# Crystals that contain aluminium: longitudinal speed of sound, Debye temperature and minimum direct gap

Calculations with PBEsol, carried out in VASP, provide the longitudinal speed of sound, Debye temperature and minimum direct gap of the 13 crystals that contain aluminium listed in the table below.

| crystal | longitudinal speed of sound (km/s) | elastic Debye temperature (K) | minimum direct gap (eV) |
|---|---|---|---|
| Al4InN5 (R-3m) | 9.5 | 910.19 | 3.23 |
| AlBPN (Pmc2_1) | 9.7 | 783.49 | 0.92 |
| Mg2Al3GaO8 (R-3m) | 8.9 | 752.94 | 4.51 |
| LaScAl2O6 (P4/mmm) | 8.3 | 736.96 | 2.19 |
| GaAlN2 (I-42d) | 8.5 | 725.98 | 2.85 |
| Y2AlN3 (Immm) | 7.6 | 614.90 | 1.06 |
| YScAl2N4 (P-42m) | 7.5 | 494.11 | 1.71 |
| Al2Ga3AsP4 (Cm) | 6.3 | 433.79 | 1.75 |
| YAlN2 (P-4m2) | 6.8 | 415.80 | 2.17 |
| AlGa2InP4 (P-4m2) | 6.0 | 402.31 | 1.35 |
| GaAl3As4 (Pmm2) | 5.5 | 366.20 | 1.34 |
| Al2In2As3P (Pmm2) | 5.0 | 310.35 | 0.84 |
| AlInSbAs (Pmm2) | 4.3 | 255.97 | 0.18 |

In most cases, a higher Debye temperature is accompanied by a higher longitudinal speed of sound. Al4InN5 departs from this tendency: its Debye temperature is higher than that of AlBPN (910.19 K against 783.49 K), yet its longitudinal speed of sound is lower (9.5 km/s against 9.7 km/s). The highest Debye temperature in the table belongs to Al4InN5, at 910.19 K, while the lowest is that of AlInSbAs, at 255.97 K.